For 14 crystals that contain lanthanum, we collect here the mean nearest-neighbour distance, density and formation energy as obtained from rSCAN calculations carried out in GPAW. The mean atomic mass simply reflects the formula of each crystal and is not a calculated result.

```
crystal	structure	mean nearest-neighbour distance (Å)	density (g/cm³)	mean atomic mass (u)	formation energy (eV/atom)
LaGaO3	cubic perovskite	2.1100	7.20	51.33	-2.92
LaScTa2O8	I-4	1.9575	7.50	56.15	-3.41
LaGa6	Pm-3m	2.5600	4.63	79.61	0.19
LaYGa2O6	R32	2.0444	6.68	46.33	-2.95
LaMg3	Fm-3m	3.2491	3.33	52.96	-0.15
LaScNb2O8	I-4	1.9413	5.55	41.47	-3.37
LaScTaNbO8	I-4	1.9504	6.53	48.81	-3.39
Li2La	P6/mmm	3.1568	3.11	50.93	0.10
LaMg	CsCl type	3.4483	4.29	81.61	-0.13
LaHg	CsCl type	3.3871	9.42	169.75	-0.56
LaH2	fluorite	2.4519	5.16	46.98	-0.75
LaYBe3As4	P-6m2	2.3605	4.43	61.62	-0.70
KLaHfTiO6	F-43m	2.1356	6.48	50.04	-3.37
LaTaO4	P-4m2	2.1587	8.50	63.98	-3.16
```

Among these crystals, LaMg has the largest mean nearest-neighbour distance, at 3.4483 Å, while LaScNb2O8 has the smallest, at 1.9413 Å. A larger mean nearest-neighbour distance generally goes along with a higher formation energy in this set. An example of an exception is provided by LaHg and LaGa6. The mean nearest-neighbour distance is larger for LaHg (3.3871 Å) than for LaGa6 (2.5600 Å), but the formation energy is lower for LaHg, at -0.56 eV/atom against 0.19 eV/atom.